### Table: distance to the site's neighbours, gap between filled and empty levels and change in volume per atom for point defects in crystals that contain oxygen

The table lists distance to the site's neighbours, gap between filled and empty levels and change in volume per atom for 9 point defects in crystals that contain oxygen, calculated with r2SCAN in the unnamed plane-wave code.

| crystal | crystal structure | defect | mean distance to neighbours (Å) | gap between filled and empty levels (eV) | change in volume (%) |
|---|---|---|---|---|---|
| SrSiO3 | cubic perovskite | Se-doped, cell of 40 atoms | 2.3582 | 2.862 | 11.0 |
| Al4SnO8 | C2/m | 12.5% Pb | 2.2748 | 0.000 | 7.9 |
| SiGe2SnO8 | Cmm2 | 25% Ga | 1.9731 | 0.000 | 1.2 |
| TiO2 | I4_1/amd | 25% Pd | 1.9853 | 1.446 | 1.1 |
| Ge2SnO6 | C2/c | Sb-doped, cell of 36 atoms | 2.1129 | 0.000 | 1.1 |
| K6Si2O7 | P2_1/c | N-doped, cell of 30 atoms | 1.7302 | 1.406 | 1.0 |
| Sr3V2O8 | R-3m | 8.33% In | 2.7365 | 0.580 | -0.4 |
| La2MgMnO6 | R-3 | Li-doped, cell of 40 atoms | 2.0376 | 0.000 | -0.7 |
| In2Si2O7 | C2/m | Ge-doped, cell of 33 atoms | 2.1152 | 0.398 | -1.0 |

In this set, changes in volume per atom do not follow gaps between filled and empty levels in any clear way. Crystals that contain tin (3 in the table) average 0.000 eV in gap between filled and empty levels, against 1.115 eV for the others.